**The volume per atom and elastic constant C33 of crystals of space group R3 that contain phosphorus**

In the table, 7 crystals of space group R3 that contain phosphorus appear with their volume per atom and elastic constant C33. Each value was calculated with PBEsol in VASP 6.6.1.

```
crystal,volume per atom (Å³),C33 (GPa)
B6PN5,6.80,811.7
Li2TaPO6,8.88,354.8
SiBPN4,11.81,358.1
TaNbMoP3,15.05,438.4
CsCdP3O6,17.30,135.9
AlGa4InP6,20.95,174.3
Al2Ga3InP6,21.02,173.2
```

Of all entries, Al2Ga3InP6 had the largest volume per atom (21.02 Å³) and B6PN5 the smallest volume per atom (6.80 Å³). On the whole, the volume per atom was smaller where the elastic constant C33 was higher. This did not hold for TaNbMoP3 and Li2TaPO6. Although the elastic constant C33 was higher for TaNbMoP3 (438.4 GPa) than for Li2TaPO6 (354.8 GPa), the volume per atom of TaNbMoP3 (15.05 Å³) was larger than that of Li2TaPO6 (8.88 Å³).

Whether all of these crystals can actually be made was not settled by the calculations, and some of them exist only on paper.